## Values of heat capacity at 300 K, lattice thermal conductivity at 300 K and birefringence in crystals that contain cadmium

This entry gives the calculated heat capacity at 300 K, lattice thermal conductivity at 300 K and birefringence for 6 crystals that contain cadmium, obtained with PBEsol in VASP 6.6.1.

```
crystal,structure,isobaric heat capacity at 300 K (J/(K·mol of atoms)),lattice thermal conductivity at 300 K (W/(m K)),"birefringence, extraordinary less ordinary index"
Cd4Se3S,P-43m,23.88,8.01,0.000
Cd4SeS3,P-43m,23.42,9.21,0.000
CdF2,fluorite,23.17,4.16,0.000
Ga2CdS4,I-4,22.55,7.25,-0.001
Mg2CdS3,I-4m2,22.37,9.53,-0.015
MgCdC2O6,R-3,15.84,5.77,-0.232
```

The heat capacity at 300 K and the birefringence mostly rise together: a higher heat capacity at 300 K usually comes with a higher birefringence.